For this exercise I calculated the maximum atomic spin moment and formation energy of 8 crystals that contain cobalt with PBE, running VASP, and collected the results in the table below. I did not calculate the mean atomic mass. It comes directly from the chemical formula.

| crystal | structure | max. spin moment of an atom (μB) | mean atomic mass (u) | formation energy (eV/atom) |
|---|---|---|---|---|
| Co5Ir3Si8 | Cm | 0.5 | 68.5 | -0.58 |
| LuAlCo | Amm2 | 0.5 | 87.0 | -0.42 |
| Lu3Co6Ge2 | Im-3m | 0.7 | 93.1 | -0.42 |
| Mn4Ga3Co8Si | R-3m | 2.8 | 58.0 | -0.29 |
| Co6BP | C2 | 1.4 | 49.4 | -0.25 |
| Mn3Ga2Co6Sb | P-3m1 | 3.1 | 65.0 | -0.20 |
| Zn5Co2Rh5C3 | Pmma | 0.0 | 66.4 | 0.02 |
| Li4Co3Ge | R32 | 1.2 | 34.6 | 0.07 |

The highest formation energy in the table belongs to Li4Co3Ge (0.07 eV/atom), the lowest to Co5Ir3Si8 (-0.58 eV/atom). As a rule, where the mean atomic mass is higher, the formation energy is lower. Not every pair fits. The formation energy of Zn5Co2Rh5C3 is higher than that of Mn4Ga3Co8Si (0.02 eV/atom against -0.29 eV/atom), although the mean atomic mass of Zn5Co2Rh5C3 is higher (66.4 u against 58.0 u).

Keep in mind that these calculations say nothing about whether each crystal can actually be made. Some are known only on paper.